The table below holds the outward shift of the neighbours and maximum shift of a host atom of 10 point defects in crystals that contain tellurium, obtained from rVV10 calculations performed in the unnamed code.

| crystal | crystal structure | defect | mean outward shift of neighbours (Å) | max. shift of a host atom (Å) |
|---|---|---|---|---|
| GeSnTeSe | Pm | Te-on-Sn antisite (next to 2 Se and 1 Te), cell of 32 atoms | 0.12 | 0.47 |
| Ta2MoTe2Se4 | P3m1 | Ta vacancy (site 1 of 2), cell of 35 atoms | 0.05 | 0.11 |
| GeBiSbTe4 | R3m | Te-on-Bi antisite, cell of 28 atoms | 0.00 | 0.15 |
| W2Mo2Te7Se | Pm | Te vacancy (site 5 of 7), cell of 23 atoms | -0.05 | 0.12 |
| W4Te7Se | Cm | Se-on-Te antisite (site 3 of 7), cell of 24 atoms | -0.06 | 0.06 |
| PbBi2Te4 | R-3m | Pb vacancy, cell of 27 atoms | -0.06 | 0.29 |
| GeBi4Te7 | P-3m1 | Bi vacancy (site 1 of 2), cell of 35 atoms | -0.06 | 0.23 |
| Mo2Te3Se | P3m1 | Mo vacancy (site 1 of 4), cell of 35 atoms | -0.08 | 0.10 |
| WMo3Te4S4 | P3m1 | Te vacancy (site 3 of 4), cell of 35 atoms | -0.22 | 0.24 |
| Ga4TeSe3 | P3m1 | Ga vacancy (site 1 of 4), cell of 31 atoms | -0.40 | 0.78 |

The largest maximum shift of a host atom belongs to the Ga vacancy in Ga4TeSe3 (0.78 Å), the smallest to the Se-on-Te antisite in W4Te7Se (0.06 Å). The maximum shift of a host atom varies without a discernible dependence on the outward shift of the neighbours.